For 10 crystals that contain oxygen I calculated the band gaps with LDA, using GPAW 26.7.0, and the following table sets out the results. The crystal structures had been relaxed beforehand with a different method, PBE. I have included the mean atomic mass, but it was not calculated in the same sense as the other columns. It comes from the formula alone.

```
crystal     structure  mean atomic mass (u)  band gap (eV)
TaNbO5         Pmn2_1                  50.6          2.103
Au2O3            Fdd2                  88.4          0.772
TiSi2O6            C2                  22.2          4.090
Li2HfWO6           C2                  47.2          3.346
TiWO5            Pmm2                  44.5          0.219
HfTiO4           Pmmm                  48.4          1.784
ScAlGaInO6         R3                  35.2          3.069
HfWO5            Pmm2                  63.2          0.207
Ba2HfTiO6        Amm2                  59.7          2.733
Al2Ga2SiO8       C2/m                  26.9          3.116
```

On the whole, crystals with a larger band gap have a lower mean atomic mass, though the rule is not strict. I would point to Ba2HfTiO6 and TiWO5 as a case that goes against this. Although Ba2HfTiO6 has the larger band gap (2.733 eV, compared with 0.219 eV), its mean atomic mass (59.7 u) is higher than that of TiWO5 (44.5 u).